The following table gives calculated values of work function and density of states near the Fermi level for 16 films with (110) faces that contain tungsten. The calculations were carried out in CP2K 2026.2 at the PBE level. The crystal structures were taken from an earlier relaxation with PBEsol.

<table>
<tr><th>crystal</th><th>crystal structure</th><th>film</th><th>work function (eV)</th><th>DOS within 0.2 eV of the Fermi level (states/eV per atom)</th></tr>
<tr><td>TaWO4(110)</td><td>I4_1md</td><td>7.4 Å</td><td>4.789</td><td>0.22</td></tr>
<tr><td>ZrWTe8(110)</td><td>P422</td><td>18.3 Å</td><td>3.955</td><td>0.33</td></tr>
<tr><td>W6C5(110)</td><td>C2/m</td><td>13.1 Å</td><td>4.332</td><td>0.39</td></tr>
<tr><td>WSi2(110)</td><td>I4/mmm</td><td>15.9 Å</td><td>4.432</td><td>0.40</td></tr>
<tr><td>WMoSi3Ge(110)</td><td>P4mm</td><td>9.1 Å</td><td>4.421</td><td>0.48</td></tr>
<tr><td>Ti2TaWN2(110)</td><td>P4mm</td><td>8.6 Å</td><td>3.641</td><td>0.51</td></tr>
<tr><td>VW2Si6(110)</td><td>Immm</td><td>8.8 Å</td><td>5.056</td><td>0.55</td></tr>
<tr><td>AlWAs(110)</td><td>I4mm</td><td>11.6 Å</td><td>4.079</td><td>0.57</td></tr>
<tr><td>W6Mo(110)</td><td>C2/m</td><td>13.0 Å</td><td>4.587</td><td>0.66</td></tr>
<tr><td>WSiGe(110)</td><td>I4mm</td><td>6.9 Å</td><td>4.331</td><td>0.66</td></tr>
<tr><td>Nb2WMo2(110)</td><td>C2/m</td><td>12.7 Å</td><td>4.186</td><td>0.77</td></tr>
<tr><td>NiW(110)</td><td>–</td><td>9 Å, W at the surface</td><td>4.394</td><td>0.90</td></tr>
<tr><td>Mn2Ni5W3(110)</td><td>–</td><td>9 Å, Mn at the surface</td><td>4.315</td><td>0.91</td></tr>
<tr><td>W3Mo2(110)</td><td>C2/m</td><td>4.2 Å</td><td>4.234</td><td>1.02</td></tr>
<tr><td>Ni5Ru2W3(110)</td><td>–</td><td>9 Å, Ru at the surface</td><td>4.667</td><td>1.05</td></tr>
<tr><td>Ni4W(110)</td><td>I4/m</td><td>8.0 Å</td><td>4.398</td><td>1.16</td></tr>
</table>

Across this table, the work function and the density of states near the Fermi level show no clear relation to each other. With work function values of 4.421 eV and 4.394 eV, WMoSi3Ge(110) and NiW(110) are nearly equal in this respect, while their density of states near the Fermi level values, 0.48 states/eV per atom and 0.90 states/eV per atom, are clearly apart.